Calculated lattice parameter a and formation energy of crystals of space group P4/mcc

The following table contains calculated lattice parameter a and formation energy for 7 crystals of space group P4/mcc. All calculations used SevenNet-l3i5 and were run in SevenNet 0.13.0.

<table>
<tr><th>crystal</th><th>a (Å)</th><th>formation energy (eV/atom)</th></tr>
<tr><td>Sr2ZrTiO6</td><td>5.687</td><td>−3.166</td></tr>
<tr><td>Mg2ZrTiO6</td><td>5.481</td><td>−2.665</td></tr>
<tr><td>Sr2ZrSnO6</td><td>5.787</td><td>−2.732</td></tr>
<tr><td>La2ScAlO6</td><td>5.520</td><td>−3.374</td></tr>
<tr><td>Sr2HfTiO6</td><td>5.663</td><td>−3.250</td></tr>
<tr><td>Ca2ZrTiO6</td><td>5.559</td><td>−3.128</td></tr>
<tr><td>Sr2TiSnO6</td><td>5.647</td><td>−2.670</td></tr>
</table>

For the crystals considered here, knowing the formation energy gives little indication of the lattice parameter a. Replacing one element by the one below it in the same group raises the lattice parameter a at every step: Mg2ZrTiO6 5.481 Å, Ca2ZrTiO6 5.559 Å, Sr2ZrTiO6 5.687 Å.